### Crystals that contain carbon: volume per atom and density from calculation

We calculated the volume per atom and density of 9 crystals that contain carbon using PBE as implemented in VASP 6.6.1. The table below collects the values.

| crystal | structure | volume per atom (Å³) | density (g/cm³) |
|---|---|---|---|
| NbW2Mo3C6 | P3m1 | 10.65 | 10.66 |
| HfTa2C3 | Immm | 11.60 | 13.75 |
| Zr2Al3C4 | P6_3/mmc | 12.09 | 4.75 |
| TaNb5CN2 | Cm | 13.70 | 9.23 |
| Si3GeSnC3 | P3m1 | 14.29 | 4.53 |
| Si11C5 | Pm | 14.41 | 2.66 |
| Ti4AlInC2 | P-6m2 | 14.60 | 5.08 |
| TaSi2Ge2PbC2 | P2 | 18.55 | 6.87 |
| Si11C | P3m1 | 18.80 | 2.36 |

- At one end of the range was Si11C, with a volume per atom of 18.80 Å³. At the other was NbW2Mo3C6, with 10.65 Å³.
- Crystals with a larger volume per atom mostly had a lower density.
- Not every pair followed this tendency. TaSi2Ge2PbC2 had the larger volume per atom (18.55 Å³ against 14.29 Å³ for Si3GeSnC3), yet its density was higher: 6.87 g/cm³ against 4.53 g/cm³.
- TaSi2Ge2PbC2 was denser than Si3GeSnC3 even though its atoms took up more room. The reason was mass: its atoms averaged 76.70 u, against 38.95 u for Si3GeSnC3. Since density is the mean atomic mass divided by the volume per atom, the heavier atoms more than made up for the extra space.
- The 4 crystals that contain silicon had a mean volume per atom of 16.51 Å³, the rest one of 12.53 Å³.

PBE usually gives volumes slightly larger than measured ones, and so densities slightly too low.